Density and band gap for a set of crystals of 5 elements

The following table covers 16 crystals of 5 elements. The density and band gap given there were calculated in VASP with PBE.

```
crystal                 density (g/cm³)  band gap (eV)
TiTa2Nb2WN6 (P-6)                 10.64          0.000
CoNi6IrSi4Ge4 (Pm)                 7.89          0.000
HfTiWMoO8 (Pmmm)                   7.49          0.000
TaNbVMoO8 (Cmm2)                   6.55          0.000
NaLaHfNbO6 (F-43m)                 6.54          0.000
ScTaAlGaSi2 (C2)                   6.31          0.000
LaYAlGaO6 (R3)                     6.14          4.522
Al2GaInCd2O8 (Pm)                  5.81          0.948
SrNbCrGeO6 (F-43m)                 5.45          0.463
MgCdSiGeO6 (R3)                    5.33          2.818
Ag10P2S8ICl3 (Cm)                  4.95          1.272
Ca4TaNbAl2O12 (I4/mmm)             4.77          1.383
TiAl2GaSb2As2 (P-4m2)              4.33          0.000
Al4In4SbAs3P4 (R3m)                4.19          0.670
NaTeH6O6F (R3)                     3.08          3.592
CaH2CClO3 (C2/m)                   2.31          3.522
```

- Taking separately the 3 crystals that contain titanium, I find a mean band gap of 0.000 eV, compared with 1.476 eV for the other crystals.
- The band gap and the density tend to move in opposite directions: crystals with a larger band gap mostly show a lower density.
- An exception can be seen in LaYAlGaO6, whose band gap (4.522 eV) is larger than that of Al4In4SbAs3P4 (0.670 eV), while its density (6.14 g/cm³) is higher than that of Al4In4SbAs3P4 (4.19 g/cm³).

The band gaps given here come from PBE, which usually yields values smaller than measured ones.